Each row of the table is one of 6 sheets that contain selenium. The columns hold electron affinity, band gap and ionisation energy. These were obtained from calculations with r2SCAN in the unnamed plane-wave code. PBE+D3(BJ) was used for an earlier relaxation of the crystal structures.

| crystal | form | electron affinity (eV) | band gap (eV) | ionisation energy (eV) |
|---|---|---|---|---|
| HfSe2 | 2 layers | 5.6 | 0.82 | 6.39 |
| In2SeS | 2 layers | 4.6 | 1.61 | 6.23 |
| Hf2Se3S | 2 layers | 5.1 | 0.81 | 5.90 |
| TiPtSnSe6 | 3 layers | 5.0 | 0.69 | 5.67 |
| ZrSe3 | single layer | 5.0 | 0.54 | 5.54 |
| Sb2TeSeS | 3 layers | 4.7 | 0.68 | 5.38 |

The ionisation energy and the band gap mostly rise together. Where the ionisation energy is higher, the band gap is usually larger too. HfSe2 and In2SeS are an example of an exception. Although the ionisation energy of HfSe2 is higher, at 6.39 eV against 6.23 eV, its band gap is smaller, at 0.82 eV against 1.61 eV. The band gap ranges from 0.54 eV for ZrSe3 to 1.61 eV for In2SeS.